We ran PBE calculations in GPAW 26.7.0 on 13 films with (010) faces that contain arsenic and collected their band gap and surface energy in the table below.

| crystal | crystal structure | film | band gap (eV) | surface energy (J/m²) |
|---|---|---|---|---|
| Al4As3F3(010) | Cm | 7.9 Å | 1.86 | 0.467 |
| Al2AsP(010) | Cm | 17.9 Å | 1.07 | 0.801 |
| AlGa5As6(010) | Cm | 18.3 Å | 0.83 | 0.572 |
| GaInAs2(010) | Cm | 6.3 Å | 0.46 | 0.519 |
| GaIn5As6(010) | Cm | 19.5 Å | 0.27 | 0.472 |
| CoRhAs(010) | Pnma | 5.7 Å | 0.00 | 1.458 |
| AlGa4As5(010) | Cm | 6.1 Å | 0.36 | 0.632 |
| Ga2In3As5(010) | Cm | 4.2 Å | 1.50 | 0.378 |
| AlGa2As2P(010) | Imm2 | 8.0 Å | 1.16 | 0.691 |
| Y2GaSn2As(010) | Amm2 | 4.4 Å | 0.00 | 0.647 |
| TaNbAsP(010) | Imm2 | 8.5 Å | 0.00 | 2.519 |
| NbAs2(010) | C2/m | 3.4 Å | 0.00 | 1.146 |
| GaNi2As(010) | Pmc2_1 | 11.6 Å | 0.00 | 1.257 |

On the whole, the band gap goes down as the surface energy goes up. Expect some exceptions. For AlGa2As2P(010) and GaIn5As6(010) the rule breaks down. The surface energy is 0.691 J/m² for AlGa2As2P(010) and 0.472 J/m² for GaIn5As6(010), while the band gap is 1.16 eV for AlGa2As2P(010) and 0.27 eV for GaIn5As6(010), so the band gap of AlGa2As2P(010) is larger.